### Calculated defect formation energy and outward shift of the neighbours for point defects in crystals that contain indium

We calculated the defect formation energy and outward shift of the neighbours of 8 point defects in crystals that contain indium with PBE, using VASP 6.6.1. The results are collected in the table.

| crystal | crystal structure | defect | defect formation energy (eV) | mean outward shift of neighbours (Å) |
|---|---|---|---|---|
| InAlN2 | P3m1 | In vacancy (site 3 of 3), cell of 35 atoms | 5.472 | 0.103 |
| Ga4InSb5 | R3m | Sb vacancy (site 2 of 5), cell of 29 atoms | 2.643 | −0.157 |
| In3AsP2 | I-4m2 | As vacancy, cell of 29 atoms | 2.344 | −0.335 |
| Sc4GaInN6 | C2/m | Sc vacancy (site 2 of 2), cell of 23 atoms | 8.957 | 0.112 |
| In2CdO4 | spinel | In-on-Cd antisite, cell of 28 atoms | −0.442 | −0.083 |
| In2CuAgSe4 | I-4 | Cu-on-Ag antisite, cell of 32 atoms | −0.010 | −0.172 |
| AlGaInP3 | Imm2 | P vacancy (next to 2 Al and 2 Ga), cell of 29 atoms | 3.811 | −0.139 |
| Sc6AlInN8 | Pmmm | N vacancy (next to 2 Al and 4 Sc), cell of 31 atoms | 3.199 | 0.086 |

On the whole, the outward shift of the neighbours tended to be larger where the defect formation energy was higher. The trend did not hold for the Sb vacancy in Ga4InSb5 and the In-on-Cd antisite in In2CdO4: the Sb vacancy in Ga4InSb5 had the higher defect formation energy (2.643 eV, against −0.442 eV for the In-on-Cd antisite in In2CdO4), but its outward shift of the neighbours, −0.157 Å, was smaller than that of the In-on-Cd antisite in In2CdO4, −0.083 Å. We split the table into the 3 crystals that contain nitrogen and the rest. Their mean outward shifts of the neighbours were 0.100 Å and −0.177 Å. The Sc vacancy in Sc4GaInN6 came out with the largest outward shift of the neighbours, 0.112 Å, while the As vacancy in In3AsP2 had the smallest outward shift of the neighbours, −0.335 Å. We considered neutral defects only, with energies given for exchange of atoms with the pure elements.